Calculations with WC, carried out in FLEUR, provide the band gaps of the 8 crystals of space group I4/mcm that contain oxygen listed below. All crystal structures had been relaxed with PBE before the present calculations were made. The mean atomic mass listed in the table is obtained from the formula and not from the calculations.

```
crystal  mean atomic mass (u)  band gap (eV)
CaTiO3                  27.19            2.3
SrRuO3                  47.34            0.0
CaZrO3                  35.86            3.7
SrZrO3                  45.37            3.6
SrHfO3                  62.82            4.0
SrTiO3                  36.70            1.9
LaAlO3                  42.78            3.5
BaZrO3                  55.31            3.1
```

No clear relation between mean atomic mass and band gap is apparent in this table. The band gap ranges from 0.0 eV for SrRuO3 to 4.0 eV for SrHfO3.